**Calculated density, volume per atom and lattice parameter c of crystals with the hcp structure**

This table collects the density, volume per atom and lattice parameter c of 9 crystals with the hcp structure. Each value was calculated in ABINIT 10.8.3 with PBE.

```
crystal,density (g/cm³),volume per atom (Å³),c (Å)
Li,0.57,20.230,4.9897
Ta,16.04,18.730,5.1387
Ti,4.57,17.405,4.6509
Mo,9.88,16.127,4.8930
Re,20.68,14.950,4.4830
Tc,11.26,14.441,4.4015
Ru,12.19,13.765,4.2910
Co,9.01,10.857,4.0359
Be,1.89,7.920,3.5732
```

The table shows a tendency for the lattice parameter c to be larger in crystals whose volume per atom is larger. The comparison of Li with Ta departs from the trend: the volume per atom is 20.230 Å³ for Li and 18.730 Å³ for Ta, but the lattice parameter c is 4.9897 Å and 5.1387 Å, so Li has the smaller value. The largest volume per atom in the table belongs to Li (20.230 Å³), the smallest to Be (7.920 Å³).